The calculations used PBE in VASP 6.6.1 and cover 9 crystals that contain lanthanum. For each, the table gives the mean nearest-neighbour distance, formation energy, density and minimum direct gap.

```
crystal    structure  mean nearest-neighbour distance (Å)  formation energy (eV/atom)  density (g/cm³)  minimum direct gap (eV)
LaGa2BO6         R32                               1.7551                     -2.0179            5.726                     1.45
LaAl2SbO6         R3                               1.9865                     -2.6745            6.065                     3.38
LaAlO3          C2/m                               1.9934                     -2.9458            5.129                     2.48
La2CrO6        I-42m                               2.0004                     -2.8249            4.903                     2.49
LaSc2BiO6     P4/mmm                               2.2036                     -2.6979            6.540                     1.85
LaLuY2O6          Cm                               2.2414                     -3.5208            6.734                     3.75
La2PdO4         Cmce                               2.2433                     -2.5217            6.954                     0.51
La5YO9            R3                               2.3789                     -3.4513            6.363                     4.03
LaAgTe2         R-3m                               3.1446                     -0.9368            6.573                     1.63
```

Of all crystals listed, La5YO9 has the largest minimum direct gap (4.03 eV), while La2PdO4 has the smallest minimum direct gap (0.51 eV). The formation energy mostly decreases as the minimum direct gap increases, so a larger minimum direct gap usually means a lower formation energy. A departure from this pattern appears for LaAl2SbO6 and LaAlO3. The minimum direct gap is larger for LaAl2SbO6 (3.38 eV) than for LaAlO3 (2.48 eV), yet the formation energy is higher for LaAl2SbO6 (-2.6745 eV/atom) than for LaAlO3 (-2.9458 eV/atom).